The table lists the longitudinal speed of sound, elastic constant C11, Poisson's ratio and volume per atom of 15 crystals with the cubic perovskite structure, calculated with PET-OMat-S in UPET.

```
crystal  longitudinal speed of sound (km/s)  C11 (GPa)  Poisson's ratio  volume per atom (Å³)
CsSrI3                                2.318         30           0.3213                  54.4
CsSnBr3                               2.766         44           0.3093                  41.1
CsHgCl3                               2.990         45           0.3256                  31.5
CsSnF3                                3.718         74           0.3189                  22.2
KCuH3                                 5.708         89           0.2094                  10.3
CsMgF3                                4.936         95           0.2584                  15.4
RbCaF3                                5.005        100           0.2690                  18.4
KCdF3                                 4.640        106           0.3320                  17.8
SrCuH3                                5.002        108           0.2430                  10.7
KMnF3                                 5.507        111           0.2980                  15.5
KZnF3                                 5.470        118           0.3009                  14.1
BaTiO3                                7.114        275           0.2329                  13.1
BaNbO3                                6.493        301           0.2766                  14.3
SrTiO3                                7.925        312           0.2374                  12.3
CaTiO3                                8.962        326           0.2560                  11.8
```

The Poisson's ratio and the volume per atom broadly move together: crystals with a higher Poisson's ratio generally have a larger volume per atom. KCdF3 and CsSnBr3 run against this: KCdF3 has the higher Poisson's ratio (0.3320 against 0.3093), yet its volume per atom is smaller, 17.8 Å³ against 41.1 Å³. Values of Poisson's ratio range from 0.2094 for KCuH3 to 0.3320 for KCdF3.